We calculated the change in volume per atom, substitution energy and distance to the site's neighbours of 12 point defects in crystals that contain rhodium with PBEsol, using VASP, and collected the results in the table.

```
crystal,crystal structure,defect,change in volume (%),substitution energy (eV),mean distance to neighbours (Å)
Ti2Al2RhRu3,P4/mmm,"Pd-doped, cell of 32 atoms",0.41,0.5,2.84
Zr2Rh,I4/mcm,"Fe-doped, cell of 24 atoms",-0.68,1.2,2.72
Al4RhIr,P4/mmm,"Ni-doped, cell of 24 atoms",-0.96,0.9,2.55
PtRhW6,P4/mmm,"Ga-doped, cell of 32 atoms",-0.11,0.5,2.79
MgRh2O4,spinel,"Sb-doped, cell of 28 atoms",3.71,5.0,2.15
ScRh3B,Pm-3m,"C-doped, cell of 35 atoms",-0.26,0.9,2.01
Rh,fcc,"Cu-doped, cell of 27 atoms",-0.36,0.5,2.67
Hf3Rh3Si2Ge,P-6,"Ga-doped, cell of 27 atoms",0.63,0.7,2.62
FeRh,CsCl type,"Au-doped, cell of 32 atoms",0.74,0.6,2.62
Rh6Sn5B2,P-62m,"C-doped, cell of 26 atoms",-0.07,1.6,2.11
Al5Rh4Ir,P4/m,"Ga-doped, cell of 30 atoms",0.14,0.8,2.58
VRh,P4/mmm,"W-doped, cell of 32 atoms",0.66,0.4,2.68
```

The highest substitution energy in the table belongs to Sb-doped MgRh2O4 (5.0 eV), the lowest to W-doped VRh (0.4 eV). As a rule, the larger the distance to the site's neighbours, the lower the substitution energy, though not without exceptions. An exception is Fe-doped Zr2Rh: its distance to the site's neighbours is larger than that of Ga-doped Hf3Rh3Si2Ge (2.72 Å against 2.62 Å), yet its substitution energy is higher (1.2 eV against 0.7 eV). All defects here are neutral. Their energies assume that atoms are exchanged with the pure elements.